### Computed Poisson's ratio and volume per atom for crystals that contain gold

Using PET-OMat-S in UPET, we computed the Poisson's ratio and volume per atom of 16 crystals that contain gold. The table summarizes what came out.

```
crystal        structure  Poisson's ratio  volume per atom (Å³)
AlAuC2N4            C2/m             0.28                  12.3
ThAl2Au2          P4/nmm             0.31                  20.4
TiGaAu      half-Heusler             0.31                  18.8
ZrGaAu      half-Heusler             0.32                  20.9
YAuSe2              P3m1             0.34                  28.0
Na3AuCl4          I4/mmm             0.35                  22.7
ZrInFeAu            P4mm             0.35                  18.7
In4Au3Sn2          P-3m1             0.35                  25.2
Au4As5P               Cm             0.36                  22.6
In2CuAuSn4         P-3m1             0.36                  26.5
Ag2AuIr             Pmm2             0.41                  16.8
Ga4CdAu           Pmn2_1             0.42                  20.4
NiAuPdSn            P3m1             0.42                  18.6
Au7Pt              Fm-3m             0.45                  17.6
GaAuBi2             P3m1             0.46                  33.6
InAu              P4/mmm             0.47                  21.4
```

Of the crystals listed, InAu has the highest Poisson's ratio (0.47) and AlAuC2N4 has the lowest Poisson's ratio (0.28). Knowing the volume per atom of a crystal in this set does not tell you much about its Poisson's ratio.